In GPAW, with SCAN, the density of states near the Fermi level and work function were calculated for 12 films with (001) faces, and the table reports the results. The crystal structures had been relaxed with PBE before these calculations.

| crystal | crystal structure | film | DOS within 0.2 eV of the Fermi level (states/eV per atom) | work function (eV) |
|---|---|---|---|---|
| Ta2Mo(001) | Fmmm | 13.6 Å | 0.93 | 4.737 |
| BaSi(001) | Cmcm | 8.3 Å | 0.91 | 2.558 |
| Ta2Au(001) | – | 10 Å, Au at the surface | 0.89 | 5.107 |
| ZrNi(001) | Cmcm | 12.2 Å | 0.73 | 3.963 |
| TiAl3Pt(001) | – | 10 Å, Pt at the surface | 0.68 | 4.892 |
| W3Si4As2(001) | – | 12 Å, As at the surface | 0.68 | 5.020 |
| HfSi(001) | Pnma | 10.5 Å | 0.57 | 4.119 |
| HfTiSi4(001) | – | 9 Å, Hf at the surface | 0.54 | 3.647 |
| W3Si4Ge2(001) | – | 12 Å, Ge at the surface | 0.51 | 4.651 |
| Cd(001) | – | 11 Å, Cd at the surface | 0.42 | 4.326 |
| LaLu2Se3(001) | – | 9 Å, Lu at the surface | 0.40 | 3.053 |
| Al2Ga(001) | I4/mmm | 17.6 Å | 0.38 | 4.311 |

In this table, the density of states near the Fermi level and the work function show no clear relation. At 5.107 eV, the work function of Ta2Au(001) is the largest in the set. That of BaSi(001), 2.558 eV, is the smallest.